### Results for crystals of space group Cmcm: formation energies

This entry gives the calculated formation energies for 9 crystals of space group Cmcm, obtained with PBE in VASP. The formula gives the mean atomic mass directly. It is not an outcome of the calculations.

```json
[
  {"crystal": "DyNiPb4", "formation energy (eV/atom)": -0.080, "mean atomic mass (u)": 175},
  {"crystal": "NdMnGa4", "formation energy (eV/atom)": -0.369, "mean atomic mass (u)": 80},
  {"crystal": "V2CrSbC", "formation energy (eV/atom)": -0.190, "mean atomic mass (u)": 58},
  {"crystal": "Fe2WB3", "formation energy (eV/atom)": -0.299, "mean atomic mass (u)": 55},
  {"crystal": "K2AgP", "formation energy (eV/atom)": -0.362, "mean atomic mass (u)": 54},
  {"crystal": "NdMnAl4", "formation energy (eV/atom)": -0.300, "mean atomic mass (u)": 51},
  {"crystal": "TbMnB3", "formation energy (eV/atom)": -0.346, "mean atomic mass (u)": 49},
  {"crystal": "V3Fe2Si3", "formation energy (eV/atom)": -0.405, "mean atomic mass (u)": 44},
  {"crystal": "Li4GeO4", "formation energy (eV/atom)": -2.016, "mean atomic mass (u)": 18}
]
```

The formation energy ranges from −2.016 eV/atom for Li4GeO4 to −0.080 eV/atom for DyNiPb4. A higher formation energy generally goes along with a higher mean atomic mass in this table, although the trend is not strict. NdMnAl4 runs against this trend. Its formation energy is higher than that of NdMnGa4 (−0.300 eV/atom against −0.369 eV/atom), yet its mean atomic mass is lower (51 u against 80 u).